Overview of densities of states near the Fermi level in crystals that contain barium

Values of densities of states near the Fermi level were calculated for 17 crystals that contain barium using r2SCAN in VASP 6.6.1 and are tabulated here. Geometries come from a prior relaxation with PBEsol. The mean atomic mass is computed from the formula and is not an output of the calculations.

```
crystal           structure  mean atomic mass (u)  DOS within 0.2 eV of the Fermi level (states/eV per atom)
BaCo2As2             I4/mmm                 81.01                                                      0.736
BaLaCd4               F-43m                120.98                                                      0.619
BaRh2As2             I4/mmm                 98.60                                                      0.609
BaFe2AsP               I4mm                 70.98                                                      0.544
Ba3Al2Si2              Immm                 74.59                                                      0.444
BaMoSO2              P4/mmm                 59.47                                                      0.444
BaMoO3     cubic perovskite                 56.26                                                      0.367
BaCuPbO4               I4mm                 67.44                                                      0.354
BaCo2Ge2             I4/mmm                 80.09                                                      0.324
Ba2TaRuO6             Fm-3m                 65.27                                                      0.320
Ba2NiWS6              Fm-3m                 70.96                                                      0.317
Ba2TiMoO6            P4/mmm                 51.45                                                      0.248
BaSrNb2O6            P4/mmm                 50.68                                                      0.241
BaTaO3     cubic perovskite                 73.26                                                      0.230
Ba2TaRuO6            P4/mmm                 65.27                                                      0.199
BaMg2Si2             I4/mmm                 48.42                                                      0.170
Ba2NbFeO6            P4/mmm                 51.94                                                      0.133
```

Ranked by density of states near the Fermi level, the crystals largely follow the same ranking in mean atomic mass, but the match is not exact. Compare BaMoO3 and BaTaO3: the density of states near the Fermi level is 0.367 states/eV per atom for BaMoO3 and 0.230 states/eV per atom for BaTaO3, so BaMoO3 has the higher density of states near the Fermi level. Its mean atomic mass is nevertheless lower, at 56.26 u against 73.26 u. Across the table, BaCo2As2 is at the top end of the density of states near the Fermi level range with 0.736 states/eV per atom, and Ba2NbFeO6 is at the bottom end with 0.133 states/eV per atom. Averaged over the 3 crystals that contain arsenic, the density of states near the Fermi level is 0.630 states/eV per atom. For the rest of the table the mean is 0.315 states/eV per atom.